# Computed mean nearest-neighbour distance, lattice parameter c and lattice parameter b for crystals of space group Cmmm that contain oxygen

Here are the mean nearest-neighbour distance, lattice parameter c and lattice parameter b I calculated for 6 crystals of space group Cmmm that contain oxygen, using PBEsol+U as implemented in the unnamed plane-wave code.

| crystal | mean nearest-neighbour distance (Å) | c (Å) | b (Å) |
|---|---|---|---|
| SiGeO4 | 1.808 | 2.782 | 6.130 |
| TiSiO4 | 1.824 | 2.802 | 6.295 |
| SnSiO4 | 1.838 | 2.953 | 6.433 |
| ZrSiO4 | 1.852 | 2.956 | 6.550 |
| HfTiO4 | 1.987 | 3.101 | 6.677 |
| BaSrHf2O6 | 2.204 | 4.150 | 8.241 |

There is no exception at all to the rule that the crystals follow the same sequence in lattice parameter c as in lattice parameter b. No crystal in the table has a lattice parameter c above that of BaSrHf2O6, which is 4.150 Å, or below that of SiGeO4, which is 2.782 Å.